Computed change in volume per atom and distance to the site's neighbours of point defects in crystals that contain bismuth

Calculations with LDA, run in VASP, gave the change in volume per atom and distance to the site's neighbours of 11 point defects in crystals that contain bismuth, which are listed in the table.

| crystal | crystal structure | defect | change in volume (%) | mean distance to neighbours (Å) |
|---|---|---|---|---|
| ZnBi | Pbca | 12.5% Pb | -3.299 | 2.8568 |
| InIrBi | half-Heusler | Si-doped, cell of 24 atoms | -2.165 | 2.5292 |
| Ag3Bi | Cu3Au type | Pb-doped, cell of 32 atoms | -0.453 | 2.9778 |
| AlGaBiSb | R3m | Ge-doped, cell of 28 atoms | -2.206 | 2.4565 |
| Ba2AgAuBi2 | P-6m2 | Mg-doped, cell of 24 atoms | -0.181 | 2.8701 |
| Li3Bi | P6_3/mmc | Sb-doped, cell of 24 atoms | -1.163 | 2.8676 |
| Al2BiSb | P-4m2 | 25% Se | -2.297 | 2.6111 |
| YPtBi | half-Heusler | 12.5% Cu | -0.272 | 2.8414 |
| CuBiSeO | P4/nmm | P-doped, cell of 32 atoms | 4.863 | 2.5518 |
| MnBi | NiAs type | 25% Sb | -3.981 | 2.6727 |
| Pb2Bi2Te5 | P-3m1 | 25% Ga | -3.286 | 2.7760 |

Comparing the change in volume per atom with the distance to the site's neighbours gave no clear pattern for the crystals in the table. Of the crystals in the table, P-doped CuBiSeO had the largest change in volume per atom, at 4.863 %, and MnBi with 25% Sb the smallest change in volume per atom, at -3.981 %.